Notes on substitution energy, distance to the site's neighbours, change in volume per atom and density of states near the Fermi level of barium-doped crystals

The table below lists the substitution energy, distance to the site's neighbours, change in volume per atom and density of states near the Fermi level of 10 barium-doped crystals, which I calculated with PBE in VASP.

```json
[
  {"crystal": "Rb", "crystal structure": "bcc", "defect": "Ba-doped, cell of 32 atoms", "substitution energy (eV)": 0.5, "mean distance to neighbours (Å)": 4.87, "change in volume (%)": -1.128, "DOS within 0.4 eV of the Fermi level (states/eV per atom)": 0.967},
  {"crystal": "Rb4Au7Sn2", "crystal structure": "R-3m", "defect": "Ba-doped, cell of 26 atoms", "substitution energy (eV)": -0.6, "mean distance to neighbours (Å)": 3.91, "change in volume (%)": -0.538, "DOS within 0.4 eV of the Fermi level (states/eV per atom)": 0.300},
  {"crystal": "SrPt2", "crystal structure": "cubic Laves", "defect": "Ba-doped, cell of 24 atoms", "substitution energy (eV)": 0.3, "mean distance to neighbours (Å)": 3.34, "change in volume (%)": 0.788, "DOS within 0.4 eV of the Fermi level (states/eV per atom)": 0.562},
  {"crystal": "Sr2TiRuO6", "crystal structure": "P4/mmm", "defect": "Ba-doped, cell of 40 atoms", "substitution energy (eV)": 0.4, "mean distance to neighbours (Å)": 2.84, "change in volume (%)": 0.840, "DOS within 0.4 eV of the Fermi level (states/eV per atom)": 0.388},
  {"crystal": "LaIrSi3", "crystal structure": "I4mm", "defect": "Ba-doped, cell of 25 atoms", "substitution energy (eV)": 1.5, "mean distance to neighbours (Å)": 3.32, "change in volume (%)": 1.304, "DOS within 0.4 eV of the Fermi level (states/eV per atom)": 0.316},
  {"crystal": "SrAl2Si2", "crystal structure": "P-3m1", "defect": "Ba-doped, cell of 30 atoms", "substitution energy (eV)": 0.2, "mean distance to neighbours (Å)": 3.25, "change in volume (%)": 1.334, "DOS within 0.4 eV of the Fermi level (states/eV per atom)": 0.153},
  {"crystal": "LaAl2Ge2", "crystal structure": "P-3m1", "defect": "Ba-doped, cell of 30 atoms", "substitution energy (eV)": 0.6, "mean distance to neighbours (Å)": 3.22, "change in volume (%)": 1.350, "DOS within 0.4 eV of the Fermi level (states/eV per atom)": 0.342},
  {"crystal": "LaRu2P2", "crystal structure": "I4/mmm", "defect": "Ba-doped, cell of 25 atoms", "substitution energy (eV)": 1.0, "mean distance to neighbours (Å)": 3.39, "change in volume (%)": 2.509, "DOS within 0.4 eV of the Fermi level (states/eV per atom)": 0.511},
  {"crystal": "LaC2", "crystal structure": "I4/mmm", "defect": "Ba-doped, cell of 24 atoms", "substitution energy (eV)": 1.3, "mean distance to neighbours (Å)": 2.94, "change in volume (%)": 3.252, "DOS within 0.4 eV of the Fermi level (states/eV per atom)": 0.326},
  {"crystal": "LaNdH6", "crystal structure": "R-3m", "defect": "Ba-doped, cell of 32 atoms", "substitution energy (eV)": 1.9, "mean distance to neighbours (Å)": 2.56, "change in volume (%)": 4.132, "DOS within 0.4 eV of the Fermi level (states/eV per atom)": 0.229}
]
```

On the whole, the change in volume per atom is larger where the substitution energy is higher. Ba-doped Rb and Ba-doped SrAl2Si2 go against this. Ba-doped Rb has the higher substitution energy of the two, 0.5 eV compared with 0.2 eV, but its change in volume per atom, −1.128 %, is smaller than the 1.334 % of Ba-doped SrAl2Si2.

Defect energies are for neutral defects, with atoms exchanged with the pure elements.